Table of effective electron mass, minimum direct gap, effective hole mass and volume per atom for crystals that contain selenium

Listed below are the calculated effective electron mass, minimum direct gap, effective hole mass and volume per atom of 8 crystals that contain selenium. The calculations were done with PBEsol in VASP 6.6.1.

```json
[
  {"crystal": "Cd5Te4Se", "structure": "Imm2", "electron mass (mₑ)": 0.05, "minimum direct gap (eV)": 0.5, "hole mass (mₑ)": 0.14, "volume per atom (Å³)": 32.933},
  {"crystal": "Zn2Cd3Se5", "structure": "R3m", "electron mass (mₑ)": 0.06, "minimum direct gap (eV)": 0.5, "hole mass (mₑ)": 0.18, "volume per atom (Å³)": 25.835},
  {"crystal": "MgZn5Se3S3", "structure": "Pm", "electron mass (mₑ)": 0.14, "minimum direct gap (eV)": 1.5, "hole mass (mₑ)": 0.35, "volume per atom (Å³)": 21.321},
  {"crystal": "MgCd4SeS4", "structure": "R3m", "electron mass (mₑ)": 0.13, "minimum direct gap (eV)": 0.8, "hole mass (mₑ)": 0.36, "volume per atom (Å³)": 25.054},
  {"crystal": "Mg4Zn4Se3S5", "structure": "R3m", "electron mass (mₑ)": 0.19, "minimum direct gap (eV)": 1.8, "hole mass (mₑ)": 0.43, "volume per atom (Å³)": 22.050},
  {"crystal": "AlInSe3", "structure": "Cm", "electron mass (mₑ)": 0.14, "minimum direct gap (eV)": 1.1, "hole mass (mₑ)": 0.70, "volume per atom (Å³)": 24.026},
  {"crystal": "Ca2YInSe5", "structure": "Cmc2_1", "electron mass (mₑ)": 0.39, "minimum direct gap (eV)": 1.3, "hole mass (mₑ)": 0.71, "volume per atom (Å³)": 25.064},
  {"crystal": "La4Cu2AgAuSe8", "structure": "P2", "electron mass (mₑ)": 0.39, "minimum direct gap (eV)": 1.0, "hole mass (mₑ)": 0.84, "volume per atom (Å³)": 23.416}
]
```

Among the crystals in the table, Cd5Te4Se has the largest volume per atom (32.933 Å³) and MgZn5Se3S3 has the smallest volume per atom (21.321 Å³). In most cases, a larger volume per atom goes together with a smaller minimum direct gap. The trend does not hold for Ca2YInSe5 and La4Cu2AgAuSe8. Although Ca2YInSe5 has the larger volume per atom of the two (25.064 Å³ against 23.416 Å³), its minimum direct gap is larger than that of La4Cu2AgAuSe8 (1.3 eV against 1.0 eV).